For 9 crystals of space group P4mm we compute the minimum direct gaps with vdW-DF-cx, using SIESTA, and collect the results in the table below. All structures enter these calculations after a prior relaxation with PBE+D3(BJ). The column of mean atomic masses follows from the formulas and owes nothing to the calculations.

```
crystal    minimum direct gap (eV)  mean atomic mass (u)
YCuCl2F2                      1.99                    44
MgSnO2                        1.85                    44
ZnSnO2                        1.78                    54
LuCuCl2F2                     2.11                    58
ZrZnBr2O2                     1.65                    58
SrZrBr2O2                     2.05                    62
CdSnO2                        1.07                    66
ZrCdBr2O2                     1.22                    66
ZrPbBr2O2                     2.03                    82
```

Among these crystals, LuCuCl2F2 has the largest minimum direct gap, 2.11 eV, and CdSnO2 the smallest, 1.07 eV. The mean atomic mass does not follow the minimum direct gap in any evident way here.